Listed here are 6 films that contain silver together with their electron affinity, ionisation energy and band gap. The calculations used revTPSS as implemented in VASP. Before these calculations, all structures had been relaxed with r2SCAN.

```json
[
  {"crystal": "Ag2O(111)", "crystal structure": "Pn-3m", "film": "11.1 Å", "electron affinity (eV)": 4.504, "ionisation energy (eV)": 4.88, "band gap (eV)": 0.4},
  {"crystal": "AgInTe2(110)", "crystal structure": "I-42d", "film": "9.1 Å", "electron affinity (eV)": 3.998, "ionisation energy (eV)": 5.22, "band gap (eV)": 1.2},
  {"crystal": "Ag4WO4(001)", "crystal structure": "I4/mmm", "film": "4.8 Å", "electron affinity (eV)": 3.730, "ionisation energy (eV)": 5.15, "band gap (eV)": 1.4},
  {"crystal": "LiAgCl2(10-10)", "crystal structure": "R-3m", "film": "8.6 Å", "electron affinity (eV)": 3.831, "ionisation energy (eV)": 5.89, "band gap (eV)": 2.1},
  {"crystal": "AgHF2(11-20)", "crystal structure": "R-3m", "film": "3.7 Å", "electron affinity (eV)": 3.626, "ionisation energy (eV)": 6.28, "band gap (eV)": 2.7},
  {"crystal": "CsAgCl2(001)", "crystal structure": "Cmcm", "film": "11.1 Å", "electron affinity (eV)": 2.516, "ionisation energy (eV)": 5.43, "band gap (eV)": 2.9}
]
```

On the whole, electron affinity runs against band gap: where the band gap is larger, the electron affinity tends to be smaller. Compare LiAgCl2(10-10) with Ag4WO4(001). LiAgCl2(10-10) has the larger band gap, 2.1 eV against 1.4 eV, and still its electron affinity of 3.831 eV is larger than the 3.730 eV of Ag4WO4(001). The largest band gap in the table belongs to CsAgCl2(001), at 2.9 eV, and the smallest to Ag2O(111), at 0.4 eV.